**Crystals of space group P4/mmm: elastic constant C33, elastic constant C44 and Young's modulus**

So far, 11 crystals of space group P4/mmm have been calculated with CHGNet 0.3.0 in the chgnet package, and their elastic constant C33, elastic constant C44 and Young's modulus are listed in the table.

```
crystal    C33 (GPa)  C44 (GPa)  Young's modulus (GPa)
CrMoO6         383.2       35.6                    190
La2ScFeO6      287.9       54.0                    178
PbSbNO2        282.7       52.0                    160
Sr2ZrMnO6      276.2       50.7                    167
La2TiFeO6      268.5       49.4                    157
Sr2MnSnO6      224.0       59.2                    162
CdCoO2         200.2       38.6                    105
Ba2BiSbO6      197.2       17.9                     97
Ba2NbBiO6      180.7       17.7                     98
Ba2VNiO6       136.9       57.0                    133
SrCuO2         131.1       40.6                    135
```

The highest Young's modulus in the table belongs to CrMoO6, at 190 GPa, and the lowest to Ba2BiSbO6, at 97 GPa. In general, the elastic constant C33 is higher where the Young's modulus is higher, with some exceptions. Against this trend, SrCuO2 has a higher Young's modulus than Ba2BiSbO6 (135 GPa and 97 GPa), but its elastic constant C33 of 131.1 GPa is lower than the 197.2 GPa of Ba2BiSbO6. Some of these crystals exist only on paper, and calculations like these do not tell whether all of them can be made.